For this screening we calculated the minimum direct gaps of 9 crystals that contain silicon using vdW-DF-cx as implemented in VASP, and the results are collected in the table. All calculations start from structures relaxed earlier with PBEsol. One column, the mean atomic mass, is simply worked out from the formula rather than calculated.

| crystal | mean atomic mass (u) | minimum direct gap (eV) |
|---|---|---|
| SnSiO4 (P-42_1m) | 35.1 | 2.15 |
| SiO2 (rutile) | 20.0 | 5.52 |
| Si2GeO6 (C222) | 25.0 | 4.77 |
| SiGeO4 (P2_1/c) | 27.5 | 3.10 |
| Zr2SiPbO8 (I-4m2) | 45.5 | 2.25 |
| Si3GeO8 (C2) | 23.7 | 4.88 |
| Cd4SiS6 (Cc) | 60.9 | 1.49 |
| SiC (P6_3mc) | 20.0 | 3.30 |
| SiGe3Sn2N8 (Cm) | 42.5 | 1.16 |

Crystals with a higher mean atomic mass mostly have a smaller minimum direct gap, though the trend is not strict. Not every crystal fits, though. Si3GeO8 has a mean atomic mass of 23.7 u against 20.0 u for SiC, but its minimum direct gap, at 4.88 eV, is larger than the 3.30 eV of SiC. The 6 crystals that contain oxygen have a mean minimum direct gap of 3.78 eV, compared with 1.98 eV for the rest.